HSE06 calculations in VASP give the minimum direct gap, ionisation energy and electron affinity of the 11 films with (110) faces that contain sulfur listed here. Before these calculations, all structures had been relaxed with PBEsol.

| crystal | crystal structure | film | minimum direct gap (eV) | ionisation energy (eV) | electron affinity (eV) |
|---|---|---|---|---|---|
| Pb4TeSe2S(110) | P4mm | 15.4 Å | 0.951 | 4.582 | 3.71 |
| Pb2SeS(110) | P4mm | 12.3 Å | 1.653 | 4.722 | 3.07 |
| SnS(110) | rock salt | 8.1 Å | 1.308 | 4.919 | 3.61 |
| CdS(110) | rock salt | 17.2 Å | 0.917 | 5.549 | 4.71 |
| Ga2Cu2Te3S(110) | – | 8 Å, S at the surface | 1.875 | 5.561 | 3.75 |
| NaBS2(110) | P2_1/c | 8.5 Å | 3.149 | 5.793 | 2.66 |
| CuInS2(110) | I-42d | 7.8 Å | 1.763 | 5.807 | 4.04 |
| HgS(110) | zinc blende | 6.2 Å | 1.762 | 6.065 | 4.30 |
| Zn2SO(110) | P4/mmm | 9.5 Å | 2.753 | 6.207 | 4.29 |
| ZnS(110) | zinc blende | 15.2 Å | 3.603 | 6.754 | 3.15 |
| GeS2(110) | I-42d | 7.9 Å | 3.027 | 7.365 | 4.36 |

- The largest minimum direct gap in the table belongs to ZnS(110), 3.603 eV, the smallest to CdS(110), 0.917 eV.
- Ionisation energy and minimum direct gap tend to rise together, with a higher ionisation energy mostly paired with a larger minimum direct gap.
- Against this tendency, CdS(110) has a higher ionisation energy than Pb2SeS(110) (5.549 eV against 4.722 eV) and yet a smaller minimum direct gap (0.917 eV against 1.653 eV).
- For NaBS2(110), ionisation energy 5.793 eV and minimum direct gap 3.149 eV, for CuInS2(110), 5.807 eV and 1.763 eV: close in ionisation energy, clearly apart in minimum direct gap.